The band gaps in the following table were computed in GPAW with HSE06@PBE, for 11 crystals that contain magnesium. These values were computed on structures that had already been relaxed with PBE. I added the mean atomic mass for comparison. It comes from the formula, not from the calculations.

| crystal | structure | band gap (eV) | mean atomic mass (u) |
|---|---|---|---|
| MgHgW2O8 | P2 | 4.036 | 60 |
| Mg2TeS | R3m | 2.177 | 52 |
| MgZnRh4O8 | F-43m | 2.541 | 45 |
| MgZnGeSnN4 | P1 | 2.349 | 42 |
| MgSnO3 | I4/mcm | 2.923 | 38 |
| Mg2GeSnN4 | Pc | 2.814 | 37 |
| MgZn3O4 | I-42m | 2.992 | 36 |
| Mg2SnO4 | spinel | 3.530 | 33 |
| MgZnAl4O8 | F-43m | 6.138 | 23 |
| Li2MgSi2O6 | R-3 | 5.276 | 17 |
| SrLi8MgB4O12 | P2/m | 6.269 | 15 |

The mean atomic mass and the band gap mostly move in opposite directions here: when the mean atomic mass is higher, the band gap tends to be smaller. This does not hold for MgHgW2O8 and Mg2GeSnN4. Although MgHgW2O8 has a higher mean atomic mass, 60 u against 37 u, its band gap of 4.036 eV is larger than the 2.814 eV of Mg2GeSnN4. The smallest band gap belongs to Mg2TeS, at 2.177 eV. The largest belongs to SrLi8MgB4O12, at 6.269 eV.